Crystals that contain sulfur: calculated band gaps

We compute the band gaps of 14 crystals that contain sulfur with B3PW91, using VASP, and collect the results in the table below. The geometries stem from an earlier relaxation at the r2SCAN+D3(BJ) level. We derive the mean atomic mass from each formula, independently of the calculations.

| crystal | structure | mean atomic mass (u) | band gap (eV) |
|---|---|---|---|
| GeSeS | Pc | 61.22 | 2.9 |
| Ge3SnSe4S4 | P1 | 65.06 | 2.8 |
| Si4TeS7 | P1 | 38.70 | 3.5 |
| SiTeS | Ima2 | 62.58 | 2.2 |
| WSeS | Cm | 98.29 | 2.0 |
| SnSeS | Pc | 76.58 | 2.7 |
| BeS | P-3m1 | 20.54 | 4.9 |
| SiS2 | Ibam | 30.74 | 4.2 |
| SiS2 | CdI2 type | 30.74 | 2.6 |
| ZrHf4S10 | C2/m | 75.05 | 2.1 |
| Si2Te3S | P1 | 78.50 | 1.9 |
| GeSnSe2S2 | P1 | 68.90 | 2.8 |
| GeSn3Se4S4 | P1 | 72.74 | 2.8 |
| WS2 | R3m | 82.65 | 2.0 |

- The mean atomic mass and the band gap run in opposite directions: where the mean atomic mass is higher, the band gap is usually smaller.
- Ge3SnSe4S4 and SiS2 (CdI2 type) illustrate a departure: the mean atomic mass is 65.06 u for Ge3SnSe4S4 and 30.74 u for SiS2 (CdI2 type), but the band gap of Ge3SnSe4S4 (2.8 eV) is larger than that of SiS2 (CdI2 type) (2.6 eV).
- With 4.9 eV, BeS reaches the largest band gap of the set. Si2Te3S marks the other end with 1.9 eV.